Calculated values of the surface energy, electron affinity and ionisation energy are reported here for 9 films with (010) faces that contain oxygen. All calculations used HSE06 as implemented in the unnamed plane-wave code.

<table>
<tr><th>crystal</th><th>crystal structure</th><th>film</th><th>surface energy (J/m²)</th><th>electron affinity (eV)</th><th>ionisation energy (eV)</th></tr>
<tr><td>Ga2O3(010)</td><td>Pbcn</td><td>5.0 Å</td><td>1.465</td><td>4.633</td><td>7.5</td></tr>
<tr><td>SrZnO2(010)</td><td>Pnma</td><td>5.0 Å</td><td>1.463</td><td>2.328</td><td>4.8</td></tr>
<tr><td>CaO2(010)</td><td>C2/c</td><td>5.3 Å</td><td>1.424</td><td>1.152</td><td>3.9</td></tr>
<tr><td>TaGaO4(010)</td><td>P2/c</td><td>11.2 Å</td><td>1.361</td><td>3.754</td><td>8.6</td></tr>
<tr><td>HfO2(010)</td><td>Pnma</td><td>9.9 Å</td><td>1.298</td><td>3.074</td><td>8.5</td></tr>
<tr><td>NbGaO4(010)</td><td>P2/c</td><td>11.1 Å</td><td>1.121</td><td>4.078</td><td>8.4</td></tr>
<tr><td>NiWO4(010)</td><td>P2/c</td><td>11.2 Å</td><td>0.918</td><td>5.494</td><td>9.1</td></tr>
<tr><td>SrW2O6(010)</td><td>C2/m</td><td>8.8 Å</td><td>0.883</td><td>3.743</td><td>6.7</td></tr>
<tr><td>Li2O(010)</td><td>Pnma</td><td>7.7 Å</td><td>0.854</td><td>0.938</td><td>4.8</td></tr>
</table>

As a rule, though not without exception, the crystals with a higher ionisation energy also show a larger electron affinity. TaGaO4(010) and Ga2O3(010) run against this tendency. The ionisation energy of TaGaO4(010) is higher (8.6 eV against 7.5 eV), yet its electron affinity is smaller (3.754 eV against 4.633 eV).